## Results on density and volume per atom for crystals of three elements

For 19 crystals of three elements, the density and volume per atom have been calculated with PBE, using VASP 6.6.1. The results are collected in the table below.

```
crystal	structure	density (g/cm³)	volume per atom (Å³)
Hg4PbS5	Imm2	6.772	28.686
CdCoSb4	P2_1/c	7.457	24.436
BaNaP6	Cm	3.049	23.564
In3Ni2Cu	Cmmm	8.046	18.071
Mn2InAu	P4/mmm	10.131	17.278
TiTa3Si4	Pm-3m	8.604	16.960
Al6Cu2Rh	C2/m	4.355	16.604
YBiO4	I4_1/amd	6.264	15.988
AuReO4	I4_1/a	8.041	15.390
In2Ni3Au	P-3m1	11.031	15.121
MgSnN2	P3m1	4.916	14.442
Ni3IrSi8	Cmmm	5.867	13.986
TaSbO4	Cmmm	7.330	13.846
NbFe6Ge6	P6/mmm	8.114	13.598
Li2Ag3F6	C2/m	5.285	12.897
ZrHf6C7	R-3m	11.713	12.620
Ta3GeO8	I-42m	8.861	11.610
TaW3O8	Cmmm	10.310	11.549
Fe3NiO4	Pm-3m	6.089	9.893
```

At the upper end of the range, Hg4PbS5 reaches a volume per atom of 28.686 Å³. At the lower end stands Fe3NiO4, with 9.893 Å³. Within this set of crystals, the density gives no reliable indication of the volume per atom. For reference, the density follows from dividing the mean atomic mass by the volume per atom. A factor of 1.6605 converts the quotient from u/Å³ to g/cm³. CdCoSb4 and TaSbO4 show that a similar density need not imply a similar volume per atom: their densities are 7.457 g/cm³ and 7.330 g/cm³, their volumes per atom 24.436 Å³ and 13.846 Å³. Averaged over the 6 crystals that contain oxygen, the volume per atom is 13.046 Å³. For the remaining crystals the mean is 17.559 Å³.